### The maximum shift of a host atom, outward shift of the neighbours and defect formation energy of point defects in crystals that contain oxygen

Listed below are the maximum shift of a host atom, outward shift of the neighbours and defect formation energy of 9 point defects in crystals that contain oxygen, each of them calculated at the PET-OMAD-S+D3(BJ) level with UPET 0.3.1.

| crystal | crystal structure | defect | max. shift of a host atom (Å) | mean outward shift of neighbours (Å) | defect formation energy (eV) |
|---|---|---|---|---|---|
| ZrHf2TiO8 | Pmm2 | Zr-on-Hf antisite (site 1 of 2), cell of 24 atoms | 0.0 | 0.013 | 0.3 |
| HfTiO4 | P-42_1m | Hf-on-Ti antisite, cell of 24 atoms | 0.1 | 0.080 | -1.2 |
| GeSnO4 | Cmmm | Sn-on-Ge antisite, cell of 24 atoms | 0.1 | 0.109 | 0.1 |
| Au2O3 | Fdd2 | O vacancy (2-fold site), cell of 29 atoms | 0.2 | -0.167 | 1.0 |
| Cu7AgO4 | P2/m | Cu vacancy (site 4 of 4), cell of 23 atoms | 0.3 | -0.291 | 0.6 |
| SiO2 | P1 | O vacancy (site 1 of 8), cell of 23 atoms | 0.3 | -0.164 | 1.3 |
| ZrTi2Pb3O9 | Pm | Pb vacancy (6-fold site), cell of 29 atoms | 0.7 | 0.211 | 4.3 |
| CaH2CClO3 | C2/m | Ca vacancy, cell of 31 atoms | 1.0 | 0.044 | 8.3 |
| PbTiO3 | P4mm | Ti vacancy, cell of 29 atoms | 1.2 | 0.214 | 12.0 |

There is a general tendency for the defect formation energy to increase along with the maximum shift of a host atom: a larger maximum shift of a host atom usually goes together with a higher defect formation energy. An exception can be seen in the Hf-on-Ti antisite in HfTiO4 compared with the Zr-on-Hf antisite in ZrHf2TiO8, since the Hf-on-Ti antisite in HfTiO4 has a larger maximum shift of a host atom (0.1 Å as opposed to 0.0 Å) but a lower defect formation energy (-1.2 eV as opposed to 0.3 eV). The highest defect formation energy in the table is found for the Ti vacancy in PbTiO3, namely 12.0 eV, and the lowest for the Hf-on-Ti antisite in HfTiO4, namely -1.2 eV. Each defect is neutral, and its energy is calculated for atoms exchanged with the pure elements.